**Table of density, maximum zone-centre phonon frequency without LO shift and minimum optical phonon frequency for crystals of two elements**

Calculations with PBEsol in VASP yield the density, maximum zone-centre phonon frequency without LO shift and minimum optical phonon frequency of 10 crystals of two elements, which the table collects. The mean atomic mass is not a result of the calculations but follows directly from the formula.

| crystal | density (g/cm³) | mean atomic mass (u) | max. phonon at Γ, no LO shift (cm⁻¹) | min. optical phonon at Γ (cm⁻¹) |
|---|---|---|---|---|
| LiB (NiAs type) | 1.386 | 8.9 | 1407 | 111.08 |
| Li2Sc (I4/mmm) | 1.639 | 19.6 | 375 | 236.32 |
| LiSi2 (CdI2 type) | 1.960 | 21.0 | 483 | 201.10 |
| Si7C (I-42m) | 2.537 | 26.1 | 696 | 156.67 |
| GeO2 (Pbcn) | 6.271 | 34.9 | 784 | 188.29 |
| TiCu (P4/mmm) | 6.757 | 55.7 | 246 | 202.57 |
| ScGa3 (Cu3Au type) | 6.360 | 63.5 | 256 | 134.93 |
| FePd (NiAs type) | 10.172 | 81.1 | 245 | 72.59 |
| ZrHf (R-3m) | 10.242 | 134.9 | 129 | 59.80 |
| Pt2Si (P-62m) | 16.111 | 139.4 | 389 | 47.01 |

The density ranges from 1.386 g/cm³ for LiB to 16.111 g/cm³ for Pt2Si. The density and the mean atomic mass mostly rise together: crystals with a higher density usually show a higher mean atomic mass. TiCu and ScGa3 depart from this pattern. The density is higher for TiCu (6.757 g/cm³) than for ScGa3 (6.360 g/cm³), yet the mean atomic mass of TiCu, at 55.7 u, is lower than the 63.5 u found for ScGa3. Although the atoms of ScGa3 are heavier, it is the less dense of the two because they take up more room: 16.6 Å³ per atom against 13.7 Å³ for TiCu.